**Computed formation energy and transverse speed of sound for crystals that contain hafnium**

The table lists formation energy and transverse speed of sound for 6 crystals that contain hafnium, all computed with PET-OMAD-S in UPET.

| crystal | structure | formation energy (eV/atom) | transverse speed of sound (km/s) |
|---|---|---|---|
| HfSnSe4 | I-4 | −0.5684 | 1.1 |
| HfRuWC | P-6m2 | −0.2831 | 2.6 |
| Zr3HfCN3 | Pm-3m | −1.7414 | 4.1 |
| HfMo2Si6 | C222 | −0.5497 | 4.1 |
| Hf2Ti5N7 | Immm | −1.9334 | 4.2 |
| Sc3HfN4 | Pm-3m | −2.1299 | 5.1 |

The highest formation energy belongs to HfRuWC (−0.2831 eV/atom) and the lowest to Sc3HfN4 (−2.1299 eV/atom). The formation energy and the transverse speed of sound tend to move in opposite directions: higher formation energy, lower transverse speed of sound. HfRuWC and HfSnSe4 go against this: HfRuWC has the higher formation energy (−0.2831 eV/atom vs −0.5684 eV/atom), yet its transverse speed of sound is higher (2.6 km/s vs 1.1 km/s). Mean formation energy: −1.9349 eV/atom for the 3 crystals that contain nitrogen, −0.4671 eV/atom for the others.